### Nickel-doped crystals that contain tin: distance to the site's neighbours, change in volume per atom and substitution energy

Using UPET with PET-OMat-S, we computed the distance to the site's neighbours, change in volume per atom and substitution energy of 6 nickel-doped crystals that contain tin. The results are listed in the table.

| crystal | crystal structure | defect | mean distance to neighbours (Å) | change in volume (%) | substitution energy (eV) |
|---|---|---|---|---|---|
| CaLiSn | P-6m2 | Ni-doped, cell of 36 atoms | 2.711 | −1.4 | 0.8 |
| Au2PdSn3 | R-3c | Ni-doped, cell of 24 atoms | 2.739 | −1.4 | 0.8 |
| LiPt2Sn | P6_3/mmc | Ni-doped, cell of 32 atoms | 3.059 | −0.7 | 1.4 |
| CoCuSn4 | P4/mmm | Ni-doped, cell of 24 atoms | 2.732 | −1.5 | −0.6 |
| AuSn | NiAs type | Ni-doped, cell of 32 atoms | 2.734 | −1.9 | 0.2 |
| Au5Sn | R32 | Ni-doped, cell of 24 atoms | 2.880 | −2.8 | 0.7 |

The substitution energy ranged from −0.6 eV for Ni-doped CoCuSn4 to 1.4 eV for Ni-doped LiPt2Sn. I found that a higher substitution energy usually went together with a larger change in volume per atom. Ni-doped Au5Sn and Ni-doped CoCuSn4 went against this. With 0.7 eV, Ni-doped Au5Sn had a higher substitution energy than Ni-doped CoCuSn4, which had −0.6 eV. Even so, the change in volume per atom of Ni-doped Au5Sn, −2.8 %, was smaller than that of Ni-doped CoCuSn4, −1.5 %. The defects were neutral, and their energies were taken for atoms exchanged with the pure elements.